**Electron affinity, ionisation energy and band gap in a set of films with (001) faces**

The table below lists the electron affinity, ionisation energy and band gap of 10 films with (001) faces, all of which were calculated with PBEsol in GPAW 26.7.0.

```
crystal         crystal structure                     film  electron affinity (eV)  ionisation energy (eV)  band gap (eV)
Ta2NbN5(001)                    –  10 Å, Nb at the surface                    3.47                    4.64            1.2
ZrO2(001)                P4_2/mnm                    4.9 Å                    2.18                    4.68            2.5
MgCdS2(001)                     –  10 Å, Cd at the surface                    4.56                    4.89            0.3
LaLuO3(001)                  Pnma                    5.8 Å                    2.28                    5.35            3.1
CsBr(001)               rock salt                   14.4 Å                    1.40                    5.67            4.3
Na3AsS4(001)                I-43m                    7.0 Å                    4.06                    6.18            2.1
Sc2SnS2O3(001)                  –   10 Å, S at the surface                    5.77                    6.39            0.6
LiBr(001)               rock salt                    8.3 Å                    1.69                    6.57            4.9
TaInO4(001)                  P2/c                    5.2 Å                    4.16                    6.95            2.8
CaMoO4(001)                     –    8 Å, O at the surface                    4.16                    7.44            3.3
```

Of all the crystals in the table, LiBr(001) has the largest band gap at 4.9 eV, while MgCdS2(001) has the smallest band gap at 0.3 eV. There is a tendency in the table for a larger band gap to go together with a smaller electron affinity, even if not every crystal fits it.

One exception can be seen when comparing CaMoO4(001) with ZrO2(001). Although CaMoO4(001) has the larger band gap (3.3 eV against 2.5 eV), its electron affinity of 4.16 eV is larger than that of ZrO2(001), which is 2.18 eV. This is not the only exception, as the values for TaInO4(001) and Ta2NbN5(001) show too: at 2.8 eV, the band gap of TaInO4(001) is larger than the 1.2 eV of Ta2NbN5(001), but the electron affinity of TaInO4(001), 4.16 eV, is larger than the 3.47 eV of Ta2NbN5(001). If the table is split into the 3 crystals that contain sulfur and the others, the mean band gap is 1.0 eV for the first group and 3.2 eV for the second.